**Computed mean nearest-neighbour distance and maximum zone-centre phonon frequency without LO shift for crystals that contain copper**

Here we look at 6 crystals that contain copper. For each one, the mean nearest-neighbour distance and maximum zone-centre phonon frequency without LO shift were computed with revPBE+D3(BJ), using CP2K, and the results are collected in the table.

```
crystal,structure,mean nearest-neighbour distance (Å),"max. phonon at Γ, no LO shift (cm⁻¹)"
LaCu2,P6/mmm,2.689,203.1
CuAuSb2,P-3m1,2.682,229.9
CuAuSn2,P-3m1,2.672,234.8
GaIn2Cu3Se6,P-4m2,2.436,241.2
GaCuSe2,I-42d,2.399,250.1
Cu2O,Pn-3m,1.844,662.2
```

Here the order by maximum zone-centre phonon frequency without LO shift is the exact reverse of the order by mean nearest-neighbour distance, for every crystal in the table. For mean nearest-neighbour distance, the table runs from 1.844 Å for Cu2O up to 2.689 Å for LaCu2.